Films that contain oxygen: ionisation energy, mean nearest-neighbour distance and electron affinity

This table lists ionisation energy, mean nearest-neighbour distance and electron affinity for 8 films that contain oxygen. All values were calculated with PBE in VASP.

| crystal | crystal structure | film | ionisation energy (eV) | mean nearest-neighbour distance (Å) | electron affinity (eV) |
|---|---|---|---|---|---|
| FeSbO4(110) | – | 7 Å, O at the surface | 6.2 | 1.9154 | 6.0 |
| ZnO(11-20) | wurtzite | 6.6 Å | 6.1 | 1.9275 | 4.7 |
| TeO2(010) | P2_12_12_1 | 7.7 Å | 5.9 | 1.8845 | 2.8 |
| MgO(001) | rock salt | 6.4 Å | 5.2 | 2.1131 | 1.8 |
| MgZnO2(11-20) | P-6m2 | 8.8 Å | 4.9 | 1.9898 | 3.6 |
| InCuO2(11-20) | P3m1 | 5.2 Å | 4.7 | 1.9953 | 4.6 |
| Na2HgO2(100) | I4/mmm | 5.2 Å | 3.5 | 2.0742 | 3.4 |
| BaO(110) | rock salt | 6.0 Å | 2.5 | 2.7012 | 1.7 |

Where the mean nearest-neighbour distance is larger, the ionisation energy is usually lower. MgO(001) and InCuO2(11-20) are one exception to this. The mean nearest-neighbour distance of MgO(001) is larger (2.1131 Å against 1.9953 Å). Its ionisation energy is higher (5.2 eV against 4.7 eV). The ionisation energy ranges from 2.5 eV for BaO(110) to 6.2 eV for FeSbO4(110).